**Table of density and shear modulus: crystals of space group P2**

Calculated values of density and shear modulus are given below for 12 crystals of space group P2. All calculations used MACE-MPA-0+D3(BJ) and were run in MACE 0.3.16.

```
crystal     density (g/cm³)  shear modulus (GPa)
ZrTiCl8                2.59                    8
ZrHfCl8                3.27                    7
K3Na3Sb2O8             3.91                   20
ZrHfBr4Cl4             4.03                    7
ZrTiSn2S8              4.07                   23
In8As5P3               5.22                   24
Sc2TaNbO8              5.77                   67
HfSi2SnO8              6.02                   76
TaNbAl2O8              6.17                   89
Y2TaNbO8               6.44                   65
La2TaNbO8              6.81                   58
LuScTa2O8              8.13                   62
```

The highest density belongs to LuScTa2O8 (8.13 g/cm³) and the lowest to ZrTiCl8 (2.59 g/cm³). On the whole, crystals with a higher shear modulus also have a higher density. Compare Sc2TaNbO8 with La2TaNbO8: shear modulus 67 GPa against 58 GPa, density 5.77 g/cm³ against 6.81 g/cm³. Here the higher shear modulus comes with a lower density, contrary to the tendency. Going down the group, with only one element changing, the density rises at each step: Sc2TaNbO8 5.77 g/cm³, Y2TaNbO8 6.44 g/cm³, La2TaNbO8 6.81 g/cm³. For the 4 entries that contain zirconium, the mean density is 3.49 g/cm³. The remaining entries have a mean of 6.06 g/cm³.